What follows is a table of 18 films that contain niobium. The surface energy and work function in it were calculated at the PBE level with GPAW.

```
crystal         crystal structure    film  surface energy (J/m²)  work function (eV)
NaNbS2(10-10)            P6_3/mmc  14.8 Å                    1.2               4.169
TaNbSb2(010)                 Imm2   3.7 Å                    1.2               4.823
Nb3CN2(010)                  Immm   8.9 Å                    1.3               3.288
NbAsP(100)                   C2/m   4.0 Å                    1.3               4.365
TaNb2CN2(001)                Immm   4.7 Å                    1.8               3.522
ScNbSi4(010)                 Amm2   5.5 Å                    1.8               4.394
NbMn(010)                    Cmmm   6.8 Å                    1.9               4.326
Ta2NbSi6(001)                C222  13.2 Å                    2.4               4.181
TiNbAlC(11-20)              P-6m2   7.7 Å                    2.5               3.439
Nb2WMo(010)                  Cmm2   4.6 Å                    2.6               4.448
NbW(010)                     Cmme   4.6 Å                    2.7               4.509
TaNbP2(010)                  Imm2   8.4 Å                    2.7               4.719
TaNbCN(010)                    Cm   7.5 Å                    2.8               4.169
NbWMo2(010)                  Cmm2   9.1 Å                    2.8               4.550
HfNbCN(11-20)                 R3m   8.0 Å                    2.9               3.429
Zr2NbMoC4(010)               C2/m   4.8 Å                    3.0               3.685
TaNbN2(100)                  Imm2   8.9 Å                    3.0               4.258
Ta2NbN3(10-10)              P-62m   4.4 Å                    3.2               4.211
```

In this table I can't see any clear relation between surface energy and work function. If you sort by work function, TaNbSb2(010) comes out on top with 4.823 eV and Nb3CN2(010) at the bottom with 3.288 eV.